Computed Fermi velocities for crystals that contain palladium

Using LDA in FLEUR MaX-R8.1, we calculated the Fermi velocities of 15 crystals that contain palladium, and the results are listed below. For the record, r2SCAN was used to relax the crystal structures before these values were calculated. The mean atomic mass is not a calculated result. It follows directly from the formula.

| crystal | structure | mean atomic mass (u) | mean Fermi velocity (×10⁵ m/s) |
|---|---|---|---|
| Mg2Pd | antifluorite | 51.7 | 10.116 |
| Al2Pd | antifluorite | 53.5 | 10.543 |
| MnFeNiPd | P4mm | 69.0 | 2.954 |
| TiPd | Pmma | 77.1 | 2.894 |
| LiPd2Sn | Heusler | 84.6 | 8.557 |
| NiCuPdSn | Pmmm | 86.8 | 5.735 |
| NiCuPdSb | Pmmm | 87.6 | 4.380 |
| CuPd3 | I4/mmm | 95.7 | 2.346 |
| NbPd2 | I4/mmm | 101.9 | 3.267 |
| Pd2Mo | I4/mmm | 102.9 | 1.958 |
| Ag2PdSn | P3m1 | 110.2 | 6.822 |
| PdTe2 | CdI2 type | 120.5 | 6.387 |
| Pd3Pt | Cu3Au type | 128.6 | 2.753 |
| AuPd2Sn | Heusler | 132.1 | 8.782 |
| InAu2Pd | P3m1 | 153.8 | 7.259 |

Knowing the mean atomic mass of a crystal in this set tells you little about its Fermi velocity. The table spans Fermi velocity values from 1.958 ×10⁵ m/s for Pd2Mo up to 10.543 ×10⁵ m/s for Al2Pd.